Calculated values only: minimum optical phonon frequency and maximum zone-centre phonon frequency without LO shift of 10 crystals that contain barium, obtained with MACE at the MACE-MPA-0+D3(BJ) level. Mean atomic mass follows from the chemical formula alone and is given for comparison.

\begin{tabular}{lrrr}
\hline
crystal & min. optical phonon at Γ (cm⁻¹) & mean atomic mass (u) & max. phonon at Γ, no LO shift (cm⁻¹) \\
\hline
BaSrTi2O6 (Pmm2) & -56 & 42 & 770 \\
Ba2SrTi3O9 (Cm) & 101 & 43 & 791 \\
BaCaTiSnO6 (I-4) & -90 & 44 & 752 \\
BaSc2HfO6 (R32) & -224 & 50 & 728 \\
Ba2TiSnO6 (P4/mmm) & -232 & 54 & 668 \\
Ba2YTaO6 (P4/mmm) & -176 & 64 & 789 \\
BaSn2PbO6 (Amm2) & -40 & 68 & 663 \\
Ba2LaTaO6 (R-3) & 29 & 69 & 755 \\
BaSrSeO (P4/mmm) & -142 & 80 & 188 \\
Ba2Ca2BiPS (I4mm) & 12 & 90 & 382 \\
\hline
\end{tabular}

The mean atomic mass mostly runs against the maximum zone-centre phonon frequency without LO shift here, with some exceptions. Not every pair fits. Ba2YTaO6 has 789 cm⁻¹ for the maximum zone-centre phonon frequency without LO shift and BaCaTiSnO6 has 752 cm⁻¹, but the mean atomic mass of Ba2YTaO6 (64 u) is higher than that of BaCaTiSnO6 (44 u). At 791 cm⁻¹, the maximum zone-centre phonon frequency without LO shift of Ba2SrTi3O9 is the highest in the set, while BaSrSeO sits at the bottom with 188 cm⁻¹.

Negative values in the phonon frequencies below are imaginary frequencies written with a minus sign. Where one appears, the structure is not stable as given.